For each of 9 vanadium-doped crystals that contain oxygen, the table gives the substitution energy, distance to the site's neighbours and change in volume per atom as calculated with PBEsol in Quantum ESPRESSO.

| crystal | crystal structure | defect | substitution energy (eV) | mean distance to neighbours (Å) | change in volume (%) |
|---|---|---|---|---|---|
| MnMoO4 | P2/c | V-doped, cell of 24 atoms | -1.11 | 1.92 | -4.027 |
| MoO3 | ReO3 type | V-doped, cell of 32 atoms | 0.96 | 1.87 | -1.061 |
| MgMoO4 | P2/c | V-doped, cell of 24 atoms | 1.24 | 1.79 | -1.174 |
| WMoO6 | Cmcm | V-doped, cell of 32 atoms | 1.59 | 1.83 | -0.734 |
| CaWO4 | I4_1/a | V-doped, cell of 24 atoms | 1.77 | 1.73 | -1.012 |
| NbPO5 | P4/nmm | V-doped, cell of 28 atoms | 1.98 | 1.83 | -1.338 |
| BaSrTi2O6 | I4mm | V-doped, cell of 30 atoms | 2.28 | 1.93 | -1.452 |
| TiMnO3 | R-3 | V-doped, cell of 40 atoms | 2.33 | 1.96 | -0.692 |
| BaTiO3 | Amm2 | V-doped, cell of 30 atoms | 2.41 | 1.96 | -1.348 |

At the top of the change in volume per atom range is V-doped TiMnO3 with -0.692 %, and at the bottom is V-doped MnMoO4 with -4.027 %. There is no clear trend linking the change in volume per atom to the distance to the site's neighbours in these results. All defects here are neutral. Their energies refer to atoms exchanged with the pure elements.